Computed density and maximum zone-centre phonon frequency without LO shift in a set of crystals of two elements

The table below lists density and maximum zone-centre phonon frequency without LO shift for 7 crystals of two elements, calculated with PET-MAD-S 1.6 in UPET 0.3.1.

| crystal | density (g/cm³) | max. phonon at Γ, no LO shift (cm⁻¹) |
|---|---|---|
| Au3Pb (Pmmn) | 15.4 | 133.1 |
| GaSb (wurtzite) | 5.5 | 221.9 |
| Cu2Rh (CdI2 type) | 10.3 | 231.7 |
| ZnAl (WC type) | 4.9 | 237.0 |
| TiPd (Pmma) | 8.3 | 245.4 |
| SiGe (Pmm2) | 3.9 | 477.8 |
| Si3Ge (R3m) | 3.1 | 495.6 |

The highest maximum zone-centre phonon frequency without LO shift in the table is that of Si3Ge, at 495.6 cm⁻¹, and the lowest is that of Au3Pb, at 133.1 cm⁻¹. In general, the density is lower where the maximum zone-centre phonon frequency without LO shift is higher. An exception is found in Cu2Rh and GaSb: the maximum zone-centre phonon frequency without LO shift of Cu2Rh is higher (231.7 cm⁻¹ against 221.9 cm⁻¹), but its density of 10.3 g/cm³ is higher than the 5.5 g/cm³ of GaSb.